### Comparing maximum gap near the Fermi level, outward shift of the neighbours, maximum shift of a host atom and defect formation energy across point defects in crystals that contain phosphorus

The following table covers 6 point defects in crystals that contain phosphorus. It shows their calculated maximum gap near the Fermi level, outward shift of the neighbours, maximum shift of a host atom and defect formation energy, obtained with PBE in the unnamed plane-wave code.

| crystal | crystal structure | defect | max. gap near the Fermi level (eV) | mean outward shift of neighbours (Å) | max. shift of a host atom (Å) | defect formation energy (eV) |
|---|---|---|---|---|---|---|
| Al3InSb2P2 | Cm | P-on-Sb antisite (next to 4 Al), cell of 32 atoms | 0.889 | −0.211 | 0.2 | −0.567 |
| Ga3As2P | I-4m2 | As-on-P antisite, cell of 30 atoms | 0.576 | 0.069 | 0.1 | 0.127 |
| AlGa3P4 | P-4m2 | P-on-Ga antisite (site 2 of 2), cell of 32 atoms | 0.427 | 0.010 | 0.0 | 2.595 |
| Al2In2As3P | Fmm2 | As vacancy (site 2 of 2), cell of 39 atoms | 0.651 | −0.215 | 0.6 | 2.979 |
| Ga2AsP | P-4m2 | Ga vacancy (next to 4 P), cell of 31 atoms | 0.683 | −0.081 | 0.1 | 3.935 |
| Al3As2P | Imm2 | As vacancy, cell of 29 atoms | 0.770 | −0.228 | 0.5 | 4.031 |

On the whole, a larger outward shift of the neighbours goes with a smaller maximum gap near the Fermi level in this table. A few crystals may not follow this. Not every pair fits. Compare the P-on-Sb antisite in Al3InSb2P2 (outward shift of the neighbours −0.211 Å, maximum gap near the Fermi level 0.889 eV) with the As vacancy in Al2In2As3P (outward shift of the neighbours −0.215 Å, maximum gap near the Fermi level 0.651 eV). The outward shift of the neighbours is larger for the P-on-Sb antisite in Al3InSb2P2, and yet the maximum gap near the Fermi level is larger. All defects here carry no charge, and their energies refer to atoms exchanged with the pure elements.